**Crystals of space group Pmmm: minimum optical phonon frequency and Young's modulus**

We calculated the minimum optical phonon frequency and Young's modulus of 15 crystals of space group Pmmm with PBEsol in VASP, and the results are listed below.

<table>
<tr><th>crystal</th><th>min. optical phonon at Γ (cm⁻¹)</th><th>Young's modulus (GPa)</th></tr>
<tr><td>CoIrRuW</td><td>99.0</td><td>512.25</td></tr>
<tr><td>CoNiRu2</td><td>133.9</td><td>387.46</td></tr>
<tr><td>YSc2AlN4</td><td>-160.1</td><td>340.26</td></tr>
<tr><td>TiGeO4</td><td>-35.2</td><td>302.47</td></tr>
<tr><td>YSc2InN4</td><td>106.0</td><td>293.68</td></tr>
<tr><td>YSc2GaN4</td><td>-117.9</td><td>290.81</td></tr>
<tr><td>Co3Ni2Ru</td><td>95.5</td><td>282.74</td></tr>
<tr><td>Co2AgIr</td><td>95.9</td><td>243.58</td></tr>
<tr><td>AlFeRe2</td><td>66.5</td><td>201.95</td></tr>
<tr><td>Ti2TaAl3</td><td>72.2</td><td>193.66</td></tr>
<tr><td>FePd3</td><td>97.7</td><td>190.14</td></tr>
<tr><td>Zn2NiPt</td><td>117.6</td><td>189.19</td></tr>
<tr><td>AlCoCu</td><td>117.5</td><td>173.10</td></tr>
<tr><td>NiCuPd4Sn2</td><td>91.2</td><td>162.56</td></tr>
<tr><td>SrCaAsCl</td><td>55.2</td><td>66.08</td></tr>
</table>

For these crystals, the minimum optical phonon frequency and the Young's modulus appear to vary independently of each other.

The phonon table uses negative numbers for imaginary frequencies. Any such value shows that this form of the structure is not stable. Keep in mind that these calculations say nothing about whether every crystal here can be made, and some are known only on paper.